### Surface energy and density of states near the Fermi level across a set of films that contain platinum

Below are the surface energy and density of states near the Fermi level of 11 films that contain platinum. All values were calculated with PBEsol using VASP.

| crystal | crystal structure | film | surface energy (J/m²) | DOS within 0.2 eV of the Fermi level (states/eV per atom) |
|---|---|---|---|---|
| Pd2Pt(0001) | P-3m1 | 13.5 Å | 1.8 | 1.964 |
| AgPt3(111) | Cu3Au type | 4.5 Å | 1.6 | 1.272 |
| MnFeNiPt(110) | P4mm | 9.5 Å | 2.3 | 0.841 |
| MnPt(110) | P4/mmm | 10.1 Å | 2.1 | 0.675 |
| PtPb(10-10) | NiAs type | 7.5 Å | 0.8 | 0.662 |
| YZnPt(110) | I4mm | 7.5 Å | 1.0 | 0.538 |
| PtTe2(11-20) | CdI2 type | 10.1 Å | 0.9 | 0.469 |
| PtSnTe4(100) | C2/m | 16.4 Å | 0.1 | 0.418 |
| GaInPt(110) | half-Heusler | 8.7 Å | 1.0 | 0.397 |
| PtTeSe(10-10) | P-3m1 | 10.2 Å | 0.7 | 0.300 |
| Pt2SiGe(100) | Pmma | 4.9 Å | 0.8 | 0.181 |

- The density of states near the Fermi level ranges from 0.181 states/eV per atom for Pt2SiGe(100) up to 1.964 states/eV per atom for Pd2Pt(0001).
- On the whole, the surface energy follows the density of states near the Fermi level upward, although some crystals may not fit the trend.
- PtPb(10-10) and GaInPt(110) go against this. The density of states near the Fermi level of PtPb(10-10) is higher (0.662 states/eV per atom versus 0.397 states/eV per atom), but its surface energy, 0.8 J/m², is lower than the 1.0 J/m² of GaInPt(110).
- With a density of states near the Fermi level of 0.675 states/eV per atom for MnPt(110) and 0.662 states/eV per atom for PtPb(10-10), the two are close, yet the surface energy is 2.1 J/m² for MnPt(110) and 0.8 J/m² for PtPb(10-10).